**The surface energy and mean nearest-neighbour distance of films with (010) faces**

The table below lists the surface energy and mean nearest-neighbour distance of 7 films with (010) faces, which we calculate with PET-OMat-S in UPET 0.3.1.

```
crystal           crystal structure    film  surface energy (J/m²)  mean nearest-neighbour distance (Å)
CoNiB2(010)                    Amm2   5.7 Å                  2.727                                1.911
Si3Ge4SnPbC(010)                 Cm   3.9 Å                  0.541                                2.252
NiPtGe2(010)                 P2_1/c   8.9 Å                  0.910                                2.426
GaInAsP(010)                     Cm   8.3 Å                  0.532                                2.447
ZrTiSi4(010)                   Pmmn   5.4 Å                  1.643                                2.518
Ta2WMo2(010)                   Fmmm   4.6 Å                  2.561                                2.604
TiSi(010)                      Cmmm  10.3 Å                  1.031                                2.638
```

CoNiB2(010) has the highest surface energy in the table, 2.727 J/m², and GaInAsP(010) has the lowest, 0.532 J/m². In this table, the mean nearest-neighbour distance does not follow the surface energy in any clear way.